This table holds calculated change in volume per atom and substitution energy for 13 carbon-doped crystals that contain phosphorus. The calculations used r2SCAN as implemented in the unnamed code.

\begin{tabular}{lrrrr}
\hline
crystal & crystal structure & defect & change in volume (\%) & substitution energy (eV) \\
\hline
AlGa2PN2 & P3m1 & C-doped, cell of 36 atoms & -0.58 & 0.9 \\
HfP & P6\_3/mmc & C-doped, cell of 32 atoms & -1.77 & 0.9 \\
Al2Ga2AsPN2 & P2 & C-doped, cell of 32 atoms & -3.27 & 1.5 \\
TaWMoP3 & P3m1 & C-doped, cell of 24 atoms & -2.18 & 1.8 \\
AlGa4P2N3 & R3m & C-doped, cell of 30 atoms & -0.43 & 2.0 \\
AlGa2AsP2 & P3m1 & C-doped, cell of 24 atoms & -5.04 & 2.5 \\
Al4Ga4As3P5 & Cm & C-doped, cell of 32 atoms & -3.13 & 2.8 \\
TiZn3AgP4 & P-43m & C-doped, cell of 36 atoms & -2.50 & 2.9 \\
AlGa5P6 & C222 & C-doped, cell of 24 atoms & -3.95 & 3.0 \\
AlGa3P4 & P-4m2 & C-doped, cell of 32 atoms & -2.98 & 3.0 \\
Ga3In4AsP6 & Cm & C-doped, cell of 28 atoms & -3.40 & 3.3 \\
La2PN & R-3m & C-doped, +1\% biaxial strain in the (0001) plane, cell of 28 atoms & 0.55 & 3.4 \\
K4PCl & R-3m & C-doped, cell of 24 atoms & -2.38 & 5.8 \\
\hline
\end{tabular}

The change in volume per atom and the substitution energy show no consistent connection here.